A computational survey of minimum direct gap, ionisation energy and surface energy in films with (11-20) faces

We report the minimum direct gap, ionisation energy and surface energy of 14 films with (11-20) faces, calculated at the r2SCAN level with VASP.

```
crystal            crystal structure    film  minimum direct gap (eV)  ionisation energy (eV)  surface energy (J/m²)
ZnCdTe2(11-20)                  P3m1  13.3 Å                    1.931                   5.501                  0.217
Mg2Hg2SeS3(11-20)                R3m   8.4 Å                    2.013                   6.257                  0.396
Mg4Se3S(11-20)                 P-6m2   6.7 Å                    2.932                   5.756                  0.503
HgSe(11-20)                 wurtzite   6.6 Å                    1.343                   5.767                  0.169
In2SbAs(11-20)                   R3m   8.9 Å                    1.004                   4.956                  0.449
SnPbTeSe(11-20)                  R3m   4.4 Å                    1.505                   4.787                  0.180
SnPbSe2(11-20)                  R-3m  17.3 Å                    0.795                   4.516                  0.259
Cd3SeS2(11-20)                 P-3m1   7.7 Å                    0.588                   5.339                  0.626
GaInP2(11-20)                    R3m   8.0 Å                    1.940                   5.541                  0.721
Tl3AsSe3(11-20)                  R3m   9.8 Å                    1.567                   4.825                  0.237
YH2Cl(11-20)                  P6/mmm  11.4 Å                    1.716                   5.005                  0.561
AlInBiAs(11-20)                  R3m  20.1 Å                    0.413                   4.691                  0.498
MgS2(11-20)                     R-3m   9.8 Å                    1.630                   5.183                  0.681
In4CdP4Se(11-20)                 R3m   4.2 Å                    2.110                   5.640                  0.525
```

On the whole, the data show a positive tendency, with a larger minimum direct gap mostly found alongside a higher ionisation energy. Comparing HgSe(11-20) with ZnCdTe2(11-20) illustrates a departure from the trend. With an ionisation energy of 5.767 eV against 5.501 eV, HgSe(11-20) might be expected to follow the pattern, yet its minimum direct gap of 1.343 eV is smaller than the 1.931 eV found for ZnCdTe2(11-20). The 3 crystals that contain magnesium have a mean ionisation energy of 5.732 eV, compared with 5.143 eV for the remainder.